**Comparing formation energy and minimum direct gap among crystals of two elements**

For 8 crystals of two elements, we collect here the formation energy and minimum direct gap as calculated with r2SCAN using the unnamed code.

| crystal | structure | formation energy (eV/atom) | minimum direct gap (eV) |
|---|---|---|---|
| CaF2 | P6_3/mmc | −4.0542 | 6.937 |
| SiO2 | C222_1 | −3.0129 | 6.334 |
| Ta2O5 | Cmmm | −3.0742 | 3.322 |
| Mg2C3 | C2/m | 0.0451 | 2.645 |
| GaP | zinc blende | −0.5266 | 2.361 |
| Cu2O | Fd-3m | −0.2727 | 1.276 |
| Cu2O | Pn-3m | −0.4874 | 0.794 |
| AuP2 | P2_1/c | −0.0615 | 0.364 |

Broadly, crystals with a higher formation energy tend to have a smaller minimum direct gap. Still, there are departures from the trend, such as Mg2C3 and Cu2O (Pn-3m). Here Mg2C3 has the higher formation energy, at 0.0451 eV/atom against −0.4874 eV/atom, while its minimum direct gap is larger, at 2.645 eV against 0.794 eV.